**Comparison of crystals of space group Pmmm that contain carbon by density, lattice parameter a and formation energy**

The table below lists the density, lattice parameter a and formation energy of 18 crystals of space group Pmmm that contain carbon. All values were calculated with PBEsol in Quantum ESPRESSO.

```
crystal      density (g/cm³)   a (Å)  formation energy (eV/atom)
Ta3WC4                  15.0  3.1174                     -0.4659
Ta5NbC6                 13.5  3.1392                     -0.6755
Ta3NbC4                 13.0  3.1406                     -0.6695
Ta3VC4                  12.7  3.0970                     -0.6125
Fe3Co3Pb2C2             11.3  3.8469                      0.2293
Ta2NbCr3C6               9.5  3.0535                     -0.1916
Mn3In2Ru3C2              9.4  3.8859                     -0.0083
Nb4CN3                   8.3  3.1026                     -1.0751
TaNbCr4C6                8.2  2.9953                     -0.0939
Nb4CO3                   8.2  2.9662                     -1.3158
Nb4As3C                  7.7  3.4050                     -0.2727
Zr4CN3                   7.2  3.2425                     -1.7400
NbCr5C6                  6.7  2.9260                      0.0117
Cr4CN3                   6.5  2.8705                     -0.3662
V4CN3                    6.3  2.8878                     -1.0402
Ti4CN3                   5.4  2.9891                     -1.7236
TiVC2                    5.3  2.8399                      0.0275
Si2SnCO8                 4.9  2.7283                     -1.3635
```

The lattice parameter a spans a range from 2.7283 Å for Si2SnCO8 up to 3.8859 Å for Mn3In2Ru3C2, which mark the smallest and largest values in the set. By and large, the lattice parameter a and the density rise together here: where the lattice parameter a is larger, the density is usually higher too.

The trend does not hold for Mn3In2Ru3C2 compared with Ta3WC4. Although Mn3In2Ru3C2 has the larger lattice parameter a, 3.8859 Å against 3.1174 Å, its density of 9.4 g/cm³ is lower than the 15.0 g/cm³ of Ta3WC4. A similar lattice parameter a does not guarantee a similar density. Compare Ta3VC4 (3.0970 Å, 12.7 g/cm³) with Nb4CN3 (3.1026 Å, 8.3 g/cm³).